# Elemental crystals: density and mean nearest-neighbour distance

Below are density and mean nearest-neighbour distance of 10 elemental crystals. None of the values is measured. They were computed in GPAW 26.7.0 with WC.

```
crystal  structure  density (g/cm³)  mean nearest-neighbour distance (Å)
Na             bcc              1.0                               3.6326
Bi            R-3m             10.1                               3.0820
Ag        P6_3/mmc             10.7                               2.8713
Cu             hcp              9.2                               2.5348
Zn             hcp              7.7                               2.6432
Li             fcc              0.6                               3.0789
Zr             hcp              6.8                               3.1490
Al             fcc              2.8                               2.8450
Sn         diamond              5.7                               2.8272
C             Ia-3              3.6                               1.4525
```

Knowing the mean nearest-neighbour distance of a crystal here says little about its density. The largest mean nearest-neighbour distance belongs to Na, at 3.6326 Å. The smallest belongs to C, at 1.4525 Å.